## The mean nearest-neighbour distance, formation energy and density of crystals that contain tin

Calculations with PET-OMat-S+D3(BJ) in UPET 0.3.1 supplied the mean nearest-neighbour distance, formation energy and density for the 12 crystals that contain tin listed here. The mean atomic mass in the table is not a result of the calculations. It follows directly from the chemical formula.

```
crystal	structure	mean nearest-neighbour distance (Å)	mean atomic mass (u)	formation energy (eV/atom)	density (g/cm³)
SnSb2Te2Se2	R3m	2.93	110.8	-0.2545	6.339
GeSn2C3N8	Pm	1.60	32.7	0.5847	5.445
HfSn2SeS5	Cm	2.57	72.8	-0.8446	5.267
Zr2Sn3Se5S5	P3m1	2.63	72.9	-0.8839	5.076
SiGeSn2C2N8	Pm	1.64	33.9	0.2326	5.044
SiGe4Sn	P3m1	2.47	72.9	0.0590	4.961
GeSnAs2	R3m	2.60	85.3	0.1186	4.804
Cu2ZnSnS4	I-4	2.31	54.9	-0.5275	4.672
Cu2ZnSnS4	Pmn2_1	2.30	54.9	-0.5205	4.671
TiSn2S6	C2/m	2.50	53.1	-0.7788	4.140
TiSn2S6	P-3m1	2.53	53.1	-0.8043	4.127
CsKSn2Cl6	P4/mmm	2.98	62.2	-1.6734	3.039
```

Crystals with a larger mean nearest-neighbour distance tend, on the whole, to have a higher mean atomic mass as well. One departure from the rule concerns CsKSn2Cl6 and GeSnAs2. Although CsKSn2Cl6 has the larger mean nearest-neighbour distance (2.98 Å, compared with 2.60 Å), its mean atomic mass of 62.2 u is lower than the 85.3 u of GeSnAs2. Of all the entries, CsKSn2Cl6 shows the largest mean nearest-neighbour distance and GeSn2C3N8 the smallest: 2.98 Å against 1.60 Å. Similar mean nearest-neighbour distances of 2.93 Å and 2.98 Å conceal a clear difference in mean atomic mass between SnSb2Te2Se2 and CsKSn2Cl6: 110.8 u compared with 62.2 u.